Computed density of states near the Fermi level and density of selected crystals that contain silicon

The table lists the density of states near the Fermi level and density of 10 crystals that contain silicon, calculated with PBE in the unnamed plane-wave code.

| crystal | structure | DOS within 0.2 eV of the Fermi level (states/eV per atom) | density (g/cm³) |
|---|---|---|---|
| LuTiSi | P4/nmm | 0.9 | 7.11 |
| Ni4SiGe | P-6m2 | 0.6 | 8.08 |
| Pd2Ir2SiGe | P-6m2 | 0.5 | 13.37 |
| Au2SiP2 | Cmcm | 0.3 | 8.06 |
| NiSi | CsCl type | 0.3 | 6.31 |
| ZrSi4Ge5 | I-4m2 | 0.3 | 4.03 |
| Co2NiSi6 | P-3m1 | 0.2 | 4.92 |
| BaZn4Si3 | P4/mmm | 0.2 | 5.19 |
| Si3GeSnC3 | P3m1 | 0.2 | 4.51 |
| SnGeSiC | R3m | 0.0 | 5.05 |

The highest density is found for Pd2Ir2SiGe, the lowest density for ZrSi4Ge5. A higher density is mostly accompanied by a higher density of states near the Fermi level. Compared with ZrSi4Ge5, BaZn4Si3 has a higher density (5.19 g/cm³ against 4.03 g/cm³), while its density of states near the Fermi level is lower (0.2 states/eV per atom against 0.3 states/eV per atom). Measured volumes are usually slightly smaller than those from PBE, which makes the computed densities slightly too low.